### Gap between filled and empty levels and maximum atomic spin moment of aluminium vacancies in crystals that contain nitrogen

Below you'll find gap between filled and empty levels and maximum atomic spin moment of 11 aluminium vacancies in crystals that contain nitrogen, as calculated with LDA in CP2K. For the structures themselves, a prior relaxation with r2SCAN was used.

```
crystal     crystal structure                                      defect  gap between filled and empty levels (eV)  max. spin moment of an atom (μB)
AlGaInN3                 P3m1                Al vacancy, cell of 23 atoms                                      0.00                               0.8
AlN                  wurtzite                Al vacancy, cell of 35 atoms                                      0.35                               0.7
Al3Ga2InN6                 Cm  Al vacancy (site 3 of 3), cell of 35 atoms                                      0.07                               0.7
ScAl5N6                    R3  Al vacancy (site 2 of 3), cell of 23 atoms                                      0.00                               0.8
InAlN2                   P3m1                Al vacancy, cell of 35 atoms                                      0.00                               0.7
AlBN2                     R3m                Al vacancy, cell of 63 atoms                                      0.45                               0.8
Sc2AlGaN4                 I-4                Al vacancy, cell of 31 atoms                                      0.00                               0.2
Al2GaInN4                  Pm  Al vacancy (site 2 of 2), cell of 31 atoms                                      0.14                               0.7
Al5InN6                    R3  Al vacancy (site 1 of 3), cell of 23 atoms                                      0.00                               0.8
ScAlN2                 Pna2_1                Al vacancy, cell of 31 atoms                                      0.17                               0.7
ScAl3Ga4N8                 Pm  Al vacancy (site 3 of 3), cell of 31 atoms                                      0.19                               0.8
```

The 5 crystals that contain indium have a mean gap between filled and empty levels of 0.04 eV, the others one of 0.19 eV. There's no obvious connection between gap between filled and empty levels and maximum atomic spin moment in these numbers.